Computed ionisation energy and electron affinity for a set of sheets that contain selenium

Calculations with r2SCAN in VASP 6.6.1 gave the ionisation energy and electron affinity of 14 sheets that contain selenium, which the table reports. The structures used here come from a prior relaxation with PBE+D3(BJ).

| crystal | form | ionisation energy (eV) | electron affinity (eV) |
|---|---|---|---|
| WSeS | 2 layers | 4.7 | 3.454 |
| GaSe | parallel, Se over a hollow | 5.7 | 3.778 |
| MoSe2 | 2 layers | 5.3 | 4.017 |
| WMoSe4 | 3 layers | 5.1 | 4.023 |
| Sb2Se3 | 4 layers | 5.1 | 4.198 |
| In6Te3Se2S | single layer | 5.4 | 4.212 |
| Bi2Te2Se | parallel, Te over Bi | 5.3 | 4.425 |
| MoTeSe | 2 layers | 5.6 | 4.456 |
| InSe | 3 layers | 5.8 | 4.516 |
| Y2Se3 | 3 layers | 6.8 | 4.747 |
| HfSe2 | 4 layers | 5.8 | 5.080 |
| ZrSe2 | single layer | 5.9 | 5.174 |
| SnSe2 | 3 layers | 6.2 | 5.301 |
| Hf2TiSe6 | 2 layers | 5.5 | 5.391 |

- Of all entries, Hf2TiSe6 has the largest electron affinity (5.391 eV) and WSeS the smallest electron affinity (3.454 eV).
- Across the table, the ionisation energy mostly increases with the electron affinity.
- Compared with GaSe, Bi2Te2Se has a larger electron affinity (4.425 eV against 3.778 eV) but an ionisation energy that is lower (5.3 eV against 5.7 eV). This pair runs against the tendency.